This entry holds the band gap, volume per atom and density of 14 crystals that contain rubidium, as calculated with PBE in VASP 6.6.1. Volumes from PBE usually come out a little larger than measured, which makes the densities slightly too low.

\begin{tabular}{lrrrr}
\hline
crystal & structure & band gap (eV) & volume per atom (Å³) & density (g/cm³) \\
\hline
RbKIBr & P4/mmm & 3.98 & 45.3 & 3.0 \\
Rb2Sn2I3Cl3 & Pmmm & 0.20 & 42.4 & 3.5 \\
Cs2RbYCl6 & Fm-3m & 4.96 & 38.6 & 2.8 \\
Cs2Rb2Se3S3 & Cm & 1.01 & 36.4 & 3.5 \\
Rb4VS4 & P-43m & 0.00 & 33.5 & 2.9 \\
Rb2PtCl6 & Fm-3m & 1.90 & 29.6 & 3.6 \\
RbCdGeAs2 & P-1 & 0.71 & 29.4 & 4.8 \\
CsRbLi4Cl6 & C2/m & 5.18 & 24.5 & 2.6 \\
RbIO4 & I4\_1/a & 2.46 & 20.6 & 3.7 \\
RbHfCuN2 & P-4m2 & 0.23 & 18.8 & 6.3 \\
Rb2SnF6 & P-3 & 5.18 & 18.2 & 4.1 \\
RbLuO2 & R-3m & 3.32 & 16.8 & 7.2 \\
RbMnCuN2 & P-4m2 & 0.00 & 16.7 & 4.6 \\
RbC8 & Fddd & 0.00 & 13.7 & 2.4 \\
\hline
\end{tabular}

Averaged over the 3 crystals that contain caesium, the band gap is 3.72 eV. For the rest it is 1.63 eV. In this table I see no clear relation between band gap and volume per atom.